**Calculated ionisation energy and band gap for sheets that contain antimony**

Calculated values only: ionisation energy and band gap of 7 sheets that contain antimony, obtained with CP2K at the optB88-vdW level.

| crystal | form | ionisation energy (eV) | band gap (eV) |
|---|---|---|---|
| Sb2Te3 | single layer | 4.37 | 0.718 |
| Sb2Se3 | turned 180°, Se over a deeper Se | 5.53 | 0.386 |
| BiSb5Se9 | single layer | 5.75 | 0.673 |
| Bi2Sb4Se9 | single layer | 5.78 | 0.690 |
| CdSnSb2S6 | single layer | 6.12 | 0.905 |
| Sb2S3 | single layer | 6.37 | 0.809 |
| BiSbBr6 | 3 layers | 7.14 | 2.411 |

Of all entries, BiSbBr6 has the highest ionisation energy (7.14 eV) and Sb2Te3 the lowest (4.37 eV). Broadly, where the ionisation energy is higher, the band gap is larger too. Compare BiSb5Se9 with Sb2Te3. The ionisation energy of BiSb5Se9 is 5.75 eV, that of Sb2Te3 4.37 eV, and yet the band gap of BiSb5Se9 (0.673 eV) is smaller than that of Sb2Te3 (0.718 eV).